For 9 crystals that contain boron, the band gaps were calculated with PBE0@PBE. The calculations were run in GPAW 26.7.0, and the results are collected in the table below. The structures were not relaxed at the level used here. They were relaxed beforehand with rev-vdW-DF2. The mean atomic mass is determined by the formula and does not depend on the calculations.

| crystal | structure | band gap (eV) | mean atomic mass (u) |
|---|---|---|---|
| BN | NiAs type | 3.3 | 12.41 |
| AlBN2 | Pmmn | 5.4 | 16.45 |
| B6AsN5 | R32 | 3.1 | 17.48 |
| InB7N8 | Amm2 | 3.1 | 18.91 |
| B8SbN7 | Fmm2 | 2.3 | 19.14 |
| B3AsN2 | Cm | 2.0 | 22.56 |
| YAl3B2N6 | Cm | 3.0 | 22.96 |
| Al3InB2N6 | Cm | 3.1 | 25.12 |
| BAs | P-6m2 | 1.5 | 42.87 |

The table shows a tendency for the mean atomic mass to decrease as the band gap increases. Al3InB2N6 and B8SbN7 run against this tendency. Al3InB2N6 has the larger band gap (3.1 eV against 2.3 eV), yet its mean atomic mass is higher (25.12 u against 19.14 u). The band gap ranges from 1.5 eV for BAs to 5.4 eV for AlBN2.